A comparison of static permittivity and mean nearest-neighbour distance in crystals that contain chlorine

This table reports calculated static permittivity and mean nearest-neighbour distance for 11 crystals that contain chlorine. All values come from PBE calculations performed in VASP.

```
crystal            static relative permittivity  mean nearest-neighbour distance (Å)
K3BrCl2 (Immm)                                6                                3.200
KNaCl2 (P-3m1)                                6                                2.967
Na2BrCl (R-3m)                                7                                2.904
CsRbPtCl6 (F-43m)                             7                                2.646
NaCl (NiAs type)                              7                                2.871
CdHClO (P6_3mc)                               8                                1.752
BaHCl (P4/nmm)                               10                                2.864
Na2HCl (R-3m)                                10                                2.623
BaSr3Cl4F4 (I4mm)                            11                                2.740
CaHCl (P6_3/mmc)                             14                                2.487
Li2BrCl (R-3m)                               17                                2.644
```

An inverse relation between static permittivity and mean nearest-neighbour distance is apparent. Crystals whose static permittivity is higher generally have a smaller mean nearest-neighbour distance, though not in every case. An exception is BaSr3Cl4F4. Its static permittivity (11) is higher than that of CdHClO (8), yet its mean nearest-neighbour distance, 2.740 Å, is larger than the 1.752 Å of CdHClO.